Calculations with rVV10 in VASP 6.6.1 yield the band gap, electron affinity and ionisation energy of 6 films that contain oxygen, which the table collects. The geometries come from an earlier relaxation with PBE.

```json
[
  {"crystal": "TiO2(100)", "crystal structure": "–", "film": "14 Å, O at the surface", "band gap (eV)": 2.2, "electron affinity (eV)": 5.56, "ionisation energy (eV)": 7.736},
  {"crystal": "Lu2Sc2SeO5(001)", "crystal structure": "–", "film": "12 Å, Se at the surface", "band gap (eV)": 0.5, "electron affinity (eV)": 4.55, "ionisation energy (eV)": 5.018},
  {"crystal": "Na2TaNbO6(11-20)", "crystal structure": "R-3", "film": "11.1 Å", "band gap (eV)": 2.8, "electron affinity (eV)": 3.78, "ionisation energy (eV)": 6.581},
  {"crystal": "LaCuSeO(100)", "crystal structure": "P4/nmm", "film": "6.1 Å", "band gap (eV)": 0.8, "electron affinity (eV)": 2.63, "ionisation energy (eV)": 3.473},
  {"crystal": "LuScO3(001)", "crystal structure": "–", "film": "12 Å, O at the surface", "band gap (eV)": 3.7, "electron affinity (eV)": 2.53, "ionisation energy (eV)": 6.264},
  {"crystal": "HfO2(100)", "crystal structure": "P4_2/nmc", "film": "9.0 Å", "band gap (eV)": 3.0, "electron affinity (eV)": 2.28, "ionisation energy (eV)": 5.256}
]
```

The band gap ranges from 0.5 eV for Lu2Sc2SeO5(001) to 3.7 eV for LuScO3(001). As a tendency, the band gap is smaller in those crystals whose electron affinity is larger. The tendency does not hold for TiO2(100) and Lu2Sc2SeO5(001). Although TiO2(100) has a larger electron affinity (5.56 eV, compared with 4.55 eV), its band gap is larger: 2.2 eV against 0.5 eV.